Nitrogen vacancies: density of states near the Fermi level and defect formation energy

We start with a table of 12 nitrogen vacancies. Its columns show the density of states near the Fermi level and defect formation energy, each calculated with Quantum ESPRESSO at the PBE level.

| crystal | crystal structure | defect | DOS within 0.4 eV of the Fermi level (states/eV per atom) | defect formation energy (eV) |
|---|---|---|---|---|
| TiN | I4/mmm | N vacancy, +3.6% biaxial strain in the (001) plane, cell of 31 atoms | 0.46 | -1.0 |
| GaInAsN | P3m1 | N vacancy, cell of 35 atoms | 0.16 | 0.9 |
| AlGa3AsN3 | P3m1 | N vacancy (site 3 of 3), cell of 31 atoms | 0.19 | 1.1 |
| WMo3N4 | P-6m2 | N vacancy (next to 3 Mo and 3 W), cell of 31 atoms | 0.44 | 1.5 |
| ZrTiN2 | P4/mmm | N vacancy (next to 4 Ti and 2 Zr), cell of 31 atoms | 0.42 | 2.5 |
| Zr3Ti2N5 | R-3m | N vacancy (site 1 of 3), cell of 39 atoms | 0.39 | 2.7 |
| Zr2HfN3 | P-3m1 | N vacancy (site 3 of 3), cell of 35 atoms | 0.32 | 3.0 |
| AlWCN | P3m1 | N vacancy, cell of 35 atoms | 0.35 | 3.2 |
| ZrHf2CN2 | Imm2 | N vacancy (site 2 of 2), cell of 29 atoms | 0.27 | 3.2 |
| ZrHfN2 | P-6m2 | N vacancy, cell of 35 atoms | 0.28 | 3.3 |
| Zr3CN | R3c | N vacancy, cell of 29 atoms | 0.63 | 3.4 |
| Hf4Al2CN | P-3m1 | N vacancy, cell of 31 atoms | 0.44 | 4.4 |

The density of states near the Fermi level ranges from 0.16 states/eV per atom for the N vacancy in GaInAsN up to 0.63 states/eV per atom for the N vacancy in Zr3CN. If you compare the defect formation energy with the density of states near the Fermi level, you will not find any clear pattern here. The defects are neutral, and their energies are for atoms exchanged with the pure elements.